GFN1-xTB calculations in tblite give the density and maximum zone-centre phonon frequency without LO shift of the 7 crystals that contain antimony listed here.

```
crystal	density (g/cm³)	max. phonon at Γ, no LO shift (cm⁻¹)
AlGa3SbAs3 (Cm)	4.92	314.6
In4SbP3 (R3m)	4.95	336.7
Ga4SbAs2P3 (Cm)	4.49	340.9
Al6SbAs5 (P3m1)	4.09	410.5
Al6SbAs2P3 (P3m1)	3.31	462.3
B6SbN5 (Cm)	4.53	1060.0
B5SbN6 (R32)	3.51	1525.6
```

Of all entries, B5SbN6 has the highest maximum zone-centre phonon frequency without LO shift (1525.6 cm⁻¹) and AlGa3SbAs3 the lowest (314.6 cm⁻¹). The density mostly falls as the maximum zone-centre phonon frequency without LO shift rises: a higher maximum zone-centre phonon frequency without LO shift tends to mean a lower density.

B6SbN5 and Al6SbAs5 run against this: B6SbN5 has the higher maximum zone-centre phonon frequency without LO shift (1060.0 cm⁻¹ against 410.5 cm⁻¹), yet its density is higher (4.53 g/cm³ against 4.09 g/cm³). For the 4 crystals that contain arsenic, the mean maximum zone-centre phonon frequency without LO shift is 382.1 cm⁻¹. For the rest it is 974.1 cm⁻¹.